### Fermi velocity and density of states near the Fermi level of crystals with the half-Heusler structure

Listed: Fermi velocity and density of states near the Fermi level of 6 crystals with the half-Heusler structure, computed with PW91 in Elk 10.4.9. Relaxation of the structures was done earlier, with PBE, a different method.

| crystal | mean Fermi velocity (×10⁵ m/s) | DOS within 0.2 eV of the Fermi level (states/eV per atom) |
|---|---|---|
| LiMgSb | 5.769 | 0.207 |
| LiMgBi | 6.335 | 0.264 |
| GaCuSi | 9.058 | 0.276 |
| GaAgSi | 9.235 | 0.299 |
| GaAuSi | 10.145 | 0.358 |
| AlNiCu | 6.904 | 0.503 |

A higher density of states near the Fermi level mostly goes with a higher Fermi velocity here. The trend is not followed by AlNiCu and GaAgSi. The density of states near the Fermi level of AlNiCu is higher (0.503 states/eV per atom, against 0.299 states/eV per atom for GaAgSi), while the Fermi velocity of AlNiCu, at 6.904 ×10⁵ m/s, is lower than the 9.235 ×10⁵ m/s of GaAgSi. Down one group of the periodic table, with all else fixed, the density of states near the Fermi level increases steadily: GaCuSi 0.276 states/eV per atom, GaAgSi 0.299 states/eV per atom, GaAuSi 0.358 states/eV per atom.